**Density, mean nearest-neighbour distance and effective hole mass of crystals of four elements**

For 7 crystals of four elements, the density, mean nearest-neighbour distance and effective hole mass given below were calculated with LAK, using VASP 6.6.1.

<table>
<tr><th>crystal</th><th>structure</th><th>density (g/cm³)</th><th>mean nearest-neighbour distance (Å)</th><th>hole mass (mₑ)</th></tr>
<tr><td>TiSnPb2O6</td><td>Imm2</td><td>8.4</td><td>2.066</td><td>0.714</td></tr>
<tr><td>LaTiNO2</td><td>Pmma</td><td>6.1</td><td>2.104</td><td>0.543</td></tr>
<tr><td>ScGaIn4N6</td><td>P3</td><td>6.0</td><td>2.085</td><td>0.549</td></tr>
<tr><td>LuYH6O6</td><td>P-6</td><td>5.1</td><td>1.170</td><td>1.103</td></tr>
<tr><td>Ga4Sb2AsP</td><td>P-42m</td><td>5.0</td><td>2.515</td><td>0.085</td></tr>
<tr><td>MgZnGe2As4</td><td>I-4</td><td>4.5</td><td>2.500</td><td>0.160</td></tr>
<tr><td>Al5Ga2In3As10</td><td>Pm</td><td>4.5</td><td>2.507</td><td>0.214</td></tr>
</table>

Crystals with a larger effective hole mass generally have a smaller mean nearest-neighbour distance. Contrary to this tendency, the mean nearest-neighbour distance of Al5Ga2In3As10 (2.507 Å) is larger than that of MgZnGe2As4 (2.500 Å), even though the effective hole mass of Al5Ga2In3As10 (0.214 mₑ) is larger than that of MgZnGe2As4 (0.160 mₑ). The mean effective hole mass is 0.153 mₑ for the 3 crystals that contain arsenic and 0.727 mₑ for the rest.

Some of the crystals considered exist only on paper, and calculations of this type do not show whether all of them can be produced.